Below, 10 crystals of space group C2/m that contain carbon are listed together with their mean nearest-neighbour distance and formation energy. All values were computed in SevenNet with SevenNet-0.

| crystal | mean nearest-neighbour distance (Å) | formation energy (eV/atom) |
|---|---|---|
| Zr6Al2CO | 2.404 | -0.9028 |
| Hf6C5 | 2.240 | -0.9431 |
| Hf2NbWC4 | 2.240 | -0.6397 |
| Hf2TaWC4 | 2.238 | -0.6664 |
| TaNb2C3 | 2.236 | -0.4748 |
| Ta8Nb2C5 | 2.193 | -0.6110 |
| Hf2VWC4 | 2.186 | -0.6281 |
| Ti5SnC6 | 2.170 | -0.5262 |
| ZrTiW2C4 | 2.161 | -0.5075 |
| Li2CS3 | 1.989 | -0.4673 |

The largest mean nearest-neighbour distance in the table belongs to Zr6Al2CO (2.404 Å), the smallest mean nearest-neighbour distance to Li2CS3 (1.989 Å). A larger mean nearest-neighbour distance is, for most entries, accompanied by a lower formation energy. TaNb2C3 and Hf2VWC4 run counter to this tendency. With 2.236 Å, TaNb2C3 has a larger mean nearest-neighbour distance than Hf2VWC4 with 2.186 Å, but a higher formation energy: -0.4748 eV/atom compared with -0.6281 eV/atom.